### Band gaps of crystals that contain scandium

Below are calculated values of the band gaps for 6 crystals that contain scandium. The method throughout was OFR2, run in VASP. The geometries used here come from an earlier relaxation with r2SCAN. The mean atomic mass given in the table is simply taken from the formula of each crystal.

```
crystal	structure	mean atomic mass (u)	band gap (eV)
Sc4Ga2Ge3O15	Cc	32.38	3.7
ScBiS2	C2/c	79.51	0.0
Sc2GeO5	C2/c	30.32	4.4
ScTe	P6_3/mmc	86.28	0.0
ScTlAg2S4	I-4	74.16	0.9
ScSe	P6_3/mmc	61.96	0.0
```

There is a general tendency in the table for a larger band gap to go with a lower mean atomic mass, although it does not hold for every pair. Compare ScTlAg2S4 and ScSe. Although ScTlAg2S4 has the larger band gap (0.9 eV, with 0.0 eV for ScSe), its mean atomic mass is higher, at 74.16 u against 61.96 u.